# Values of lattice parameter b and lattice parameter a in crystals of space group P2/m that contain sulfur

Below are calculated lattice parameter b and lattice parameter a for 17 crystals of space group P2/m that contain sulfur. The values come from MACE-MPA-0+D3(BJ) calculations run in MACE. Unlike the other columns, the mean atomic mass does not come from the calculations but from the formula.

| crystal | mean atomic mass (u) | b (Å) | a (Å) |
|---|---|---|---|
| ZrSn3S8 | 58.65 | 3.6511 | 8.55 |
| Bi4Te4SeS | 145.74 | 4.2545 | 7.37 |
| Bi4Te3S3 | 131.49 | 4.1856 | 7.15 |
| Bi4TeSe2S3 | 121.76 | 4.1246 | 7.10 |
| ZrHf3S8 | 73.60 | 3.6062 | 6.25 |
| ZrHf2TiS8 | 62.71 | 3.5571 | 6.16 |
| SnSeS | 76.58 | 3.7253 | 5.94 |
| ZrHfS4 | 66.33 | 3.6152 | 5.77 |
| ZrSnS4 | 56.36 | 3.6465 | 5.77 |
| HfPtS4 | 83.64 | 3.5925 | 5.74 |
| ZrPtS4 | 69.09 | 3.6251 | 5.68 |
| W2Se3S | 106.11 | 3.2534 | 5.66 |
| TiPtS4 | 61.86 | 3.4841 | 5.65 |
| Mo2Se3S | 76.81 | 3.2523 | 5.63 |
| Mo2SeS3 | 61.18 | 3.1986 | 5.54 |
| W2SeS3 | 90.47 | 3.1782 | 5.49 |
| PtSnS4 | 73.67 | 3.6201 | 5.44 |

Crystals with a larger lattice parameter a tend to have a larger lattice parameter b as well. ZrHf2TiS8 and ZrPtS4 do not follow this: ZrHf2TiS8 has the larger lattice parameter a (6.16 Å against 5.68 Å), but its lattice parameter b is smaller (3.5571 Å against 3.6251 Å). W2Se3S versus PtSnS4 is a further counterexample: the lattice parameter a is larger for W2Se3S (5.66 Å against 5.44 Å), whereas the lattice parameter b is smaller for W2Se3S (3.2534 Å against 3.6201 Å). Replacing one element by the next one down its group raises the lattice parameter a each time: TiPtS4 5.65 Å, ZrPtS4 5.68 Å, HfPtS4 5.74 Å.